Crystals that contain germanium, calculated Debye temperature, density and longitudinal speed of sound

The table lists Debye temperature, density and longitudinal speed of sound for 8 crystals that contain germanium, calculated with PET-OMat-S in UPET. Mean atomic masses come from the formulas, not from the calculations.

<table>
<tr><th>crystal</th><th>elastic Debye temperature (K)</th><th>density (g/cm³)</th><th>longitudinal speed of sound (km/s)</th><th>mean atomic mass (u)</th></tr>
<tr><td>SiGe5N8 (R-3m)</td><td>829.08</td><td>6.0</td><td>8.66</td><td>35.9</td></tr>
<tr><td>Fe3GeC (Pm-3m)</td><td>568.40</td><td>8.1</td><td>6.66</td><td>50.4</td></tr>
<tr><td>Ni2SiGe (P2_1)</td><td>307.58</td><td>7.3</td><td>5.06</td><td>54.5</td></tr>
<tr><td>MnFeGe4 (I422)</td><td>409.05</td><td>7.6</td><td>5.12</td><td>66.9</td></tr>
<tr><td>HfTiSi2Ge2 (C2)</td><td>442.20</td><td>7.3</td><td>5.65</td><td>71.3</td></tr>
<tr><td>SrEuSi2Ge2 (Imm2)</td><td>236.50</td><td>5.2</td><td>3.91</td><td>73.5</td></tr>
<tr><td>La2Zn6Ge2Sn (Amm2)</td><td>274.92</td><td>6.8</td><td>4.07</td><td>84.9</td></tr>
<tr><td>NiPtSiGe (Pmn2_1)</td><td>308.73</td><td>10.1</td><td>4.62</td><td>88.6</td></tr>
</table>

Crystals with a higher longitudinal speed of sound mostly have a higher Debye temperature as well. Compare Ni2SiGe and NiPtSiGe: the longitudinal speed of sound is higher for Ni2SiGe (5.06 km/s, against 4.62 km/s), but the Debye temperature is lower (307.58 K, against 308.73 K). Of all crystals here, SiGe5N8 has the highest Debye temperature and SrEuSi2Ge2 the lowest.